Calculations with r2SCAN in VASP 6.6.1 were carried out for 7 iron-doped crystals that contain phosphorus. The resulting maximum atomic spin moment and gap between filled and empty levels are summarized in the table.

| crystal | crystal structure | defect | max. spin moment of an atom (μB) | gap between filled and empty levels (eV) |
|---|---|---|---|---|
| GaInP2 | Pmn2_1 | Fe-doped, cell of 32 atoms | 3.581 | 0.494 |
| TiPN3 | Amm2 | Fe-doped, cell of 30 atoms | 3.098 | 0.439 |
| AlGaIn2As2P2 | Fmm2 | Fe-doped, cell of 32 atoms | 3.589 | 0.269 |
| Al3Ga4As5P2 | R3m | Fe-doped, cell of 42 atoms | 3.592 | 0.094 |
| AlGa4InP6 | P3m1 | Fe-doped, cell of 36 atoms | 3.560 | 0.087 |
| Ga3In2As4P | R3m | Fe-doped, cell of 30 atoms | 3.585 | 0.085 |
| CuPN2 | I-42d | Fe-doped, cell of 32 atoms | 3.484 | 0.000 |

The gap between filled and empty levels and the maximum atomic spin moment do not appear to be related in any systematic way here. The largest gap between filled and empty levels in the table is found for Fe-doped GaInP2 (0.494 eV), and the smallest gap between filled and empty levels for Fe-doped CuPN2 (0.000 eV).